Summary of band gaps for crystals that contain selenium

Calculations with revPBE+D3(BJ), carried out in Quantum ESPRESSO, provide the band gaps of the 8 crystals that contain selenium listed below. The calculations were performed on structures that had been relaxed beforehand with r2SCAN. The mean atomic mass is included for reference. It is determined by the formula, not by the calculations.

\begin{tabular}{lrrr}
\hline
crystal & structure & mean atomic mass (u) & band gap (eV) \\
\hline
Hg3TeSeS & P3m1 & 140.07 & 0.00 \\
ZnCdSeS & Pm & 72.21 & 1.02 \\
Zn2CdHgTe2Se2 & Cmm2 & 107.11 & 0.23 \\
Au3AsSe4 & I-42m & 122.71 & 0.00 \\
MgZn2CdTe2Se2 & Cmm2 & 85.08 & 1.05 \\
Cu3AsSe4 & I-42m & 72.68 & 0.00 \\
Cd10Te8SeS & Pm & 112.80 & 0.44 \\
Mg3TeSeS & P3m1 & 51.92 & 1.72 \\
\hline
\end{tabular}

ZnCdSeS and Cu3AsSe4 have almost equal mean atomic masses, 72.21 u and 72.68 u. Their band gaps, however, are clearly different: 1.02 eV and 0.00 eV. The data indicate that mean atomic mass and band gap tend to move in opposite directions. A higher mean atomic mass is mostly accompanied by a smaller band gap. One exception is Cd10Te8SeS, compared with Cu3AsSe4. Although the mean atomic mass of Cd10Te8SeS is higher (112.80 u against 72.68 u), its band gap (0.44 eV) is larger than that of Cu3AsSe4 (0.00 eV).

The calculations say nothing about whether these crystals can be made, and some of them have so far existed only on paper.